# Computed elastic constant C33, minimum optical phonon frequency and mean nearest-neighbour distance for crystals of space group P4/mmm

The values in the table below are the elastic constant C33, minimum optical phonon frequency and mean nearest-neighbour distance of 14 crystals of space group P4/mmm, calculated with PET-MAD-S 1.6 using UPET.

```
crystal     C33 (GPa)  min. optical phonon at Γ (cm⁻¹)  mean nearest-neighbour distance (Å)
Mg3BN3            294                            158.6                                1.753
HfTiC2            490                            204.7                                2.250
Hf3TaC4           538                             98.1                                2.273
SrAlS2F           177                            107.0                                2.340
LiCu4Sb2P         123                           -101.0                                2.448
Al4Cu3Pt          184                             76.6                                2.590
RbBr2Cl            52                            -25.6                                2.731
NbRu2Mo           311                             89.2                                2.737
TaAl              179                            221.2                                2.800
Cs2LiAsBr6         21                           -131.6                                2.851
Sc2AlGaSb4        134                            -40.9                                2.905
RbLiAu2            87                             44.6                                2.966
Cs2LiAlI6          23                           -178.0                                3.034
CsGeI2Cl           50                           -171.8                                3.042
```

The elastic constant C33 ranges from 21 GPa for Cs2LiAsBr6 up to 538 GPa for Hf3TaC4. The elastic constant C33 and the minimum optical phonon frequency broadly go together here, so that a higher elastic constant C33 usually comes with a higher minimum optical phonon frequency. Not every pair fits, though. Hf3TaC4 has an elastic constant C33 of 538 GPa and TaAl one of 179 GPa, so Hf3TaC4 is the one with the higher elastic constant C33, and still its minimum optical phonon frequency of 98.1 cm⁻¹ is lower than the 221.2 cm⁻¹ of TaAl. Among the crystals that contain caesium, of which there are 3, the mean elastic constant C33 comes to 31 GPa. The other crystals have a mean of 234 GPa. The table lists the phonon frequencies, and any that are negative are really imaginary. That is the sign that the structure is not stable in this particular form.